I used Quantum ESPRESSO 7.5 with PBEsol to calculate the change in volume per atom, density of states near the Fermi level and distance to the site's neighbours of 10 point defects in crystals that contain nitrogen. The table collects the results.

```
crystal    crystal structure                                             defect  change in volume (%)  DOS within 0.4 eV of the Fermi level (states/eV per atom)  mean distance to neighbours (Å)
HfTiVN3                 P3m1                                            8.33% O                   0.4                                                       0.49                             2.25
Zr8N5                  P-4m2                                           12.5% Sn                   2.0                                                       0.48                             2.41
Ti6CN5                  P2/m                                            16.7% V                  -1.7                                                       0.41                             2.09
ZrN                rock salt                                            12.5% V                  -2.9                                                       0.34                             2.22
Zr5HfCN5                P3m1                          S-doped, cell of 36 atoms                   2.5                                                       0.30                             2.49
Zr4Al2CN               P-3m1                          P-doped, cell of 32 atoms                   2.0                                                       0.39                             2.42
TiMoN2                 P-6m2                                           11.1% Sb                   1.7                                                       0.35                             2.28
ZrHfTiN3                P3m1                                            16.7% S                   8.0                                                       0.35                             2.63
Ti2N                I4_1/amd                                              25% C                   1.4                                                       0.50                             2.07
Hf2Nb2CN3                 Pm  16.7% O, −0.75% biaxial strain in the (001) plane                   0.3                                                       0.28                             2.32
```

The distance to the site's neighbours ranges from 2.07 Å for Ti2N with 25% C to 2.63 Å for ZrHfTiN3 with 16.7% S. In most pairs of crystals, the one with the larger distance to the site's neighbours also has the larger change in volume per atom. I note ZrN with 12.5% V and Ti2N with 25% C as one departure from the rule. The distance to the site's neighbours of ZrN with 12.5% V (2.22 Å) is larger than that of Ti2N with 25% C (2.07 Å), and still its change in volume per atom, -2.9 %, is smaller than 1.4 %. Separating out the 5 crystals that contain zirconium gives a mean distance to the site's neighbours of 2.43 Å for them and 2.20 Å for the rest.